## Calculated substitution energy and gap between filled and empty levels of point defects in crystals that contain silicon

Table contents: substitution energy and gap between filled and empty levels of 9 point defects in crystals that contain silicon, from r2SCAN+rVV10 calculations performed with the unnamed code.

```
crystal   crystal structure                      defect  substitution energy (eV)  gap between filled and empty levels (eV)
Si3PbC4                P3m1  Ta-doped, cell of 32 atoms                     −3.60                                      0.00
In2Si2O7               C2/m  Hf-doped, cell of 33 atoms                     −3.44                                      0.00
Cu2SiS3                  Cc   V-doped, cell of 36 atoms                     −0.82                                      0.13
Si                     Ia-3  Ga-doped, cell of 64 atoms                      0.36                                      0.00
CdSiP2                I-42d  Ni-doped, cell of 40 atoms                      0.94                                      0.23
SiGe            zinc blende  Re-doped, cell of 54 atoms                      3.35                                      0.00
Si5GeN8                  Pm   C-doped, cell of 42 atoms                      3.55                                      1.30
ZnSiN2               Pna2_1  Sb-doped, cell of 32 atoms                      6.56                                      0.26
Mg2SiO4              spinel  Sb-doped, cell of 56 atoms                      8.42                                      1.25
```

The data show a general trend of gap between filled and empty levels rising with substitution energy. Compared with V-doped Cu2SiS3, Re-doped SiGe has a higher substitution energy (3.35 eV against −0.82 eV), while its gap between filled and empty levels is smaller (0.00 eV against 0.13 eV). Defects are treated in the neutral charge state. Formation energies are given relative to the pure elements as reservoirs.